Calculations with PBEsol in VASP 6.6.1 supplied the shear modulus, Debye temperature, maximum zone-centre phonon frequency without LO shift and density for the 10 crystals of three elements listed here.

```
crystal      structure  shear modulus (GPa)  elastic Debye temperature (K)  max. phonon at Γ, no LO shift (cm⁻¹)  density (g/cm³)
AuPdSn8           C222                22.82                            188                                157.71             8.59
MgNiAs    half-Heusler                42.54                            368                                290.64             5.60
Nb3CN2            Amm2               161.96                            674                                725.06             7.69
RuWMo2         Heusler                97.31                            369                                180.48            13.15
TiNbCu2           Pmmm                52.98                            359                                271.90             7.91
FeNiSe2          P-3m1                43.59                            324                                231.52             7.91
Mg2SiSe4        spinel                29.53                            313                                387.03             4.24
Na2PtH6          Fm-3m                16.81                            296                               2116.11             4.33
GaIn5P6           P3m1                33.75                            307                                355.79             4.68
Pb2SeS          Pmn2_1                29.95                            213                                181.35             8.05
```

The shear modulus ranges from 16.81 GPa for Na2PtH6 to 161.96 GPa for Nb3CN2. Crystals with a higher shear modulus tend, on the whole, to have a higher Debye temperature as well. One departure from the rule concerns AuPdSn8 and Na2PtH6. Although AuPdSn8 has the higher shear modulus (22.82 GPa, compared with 16.81 GPa), its Debye temperature of 188 K is lower than the 296 K of Na2PtH6.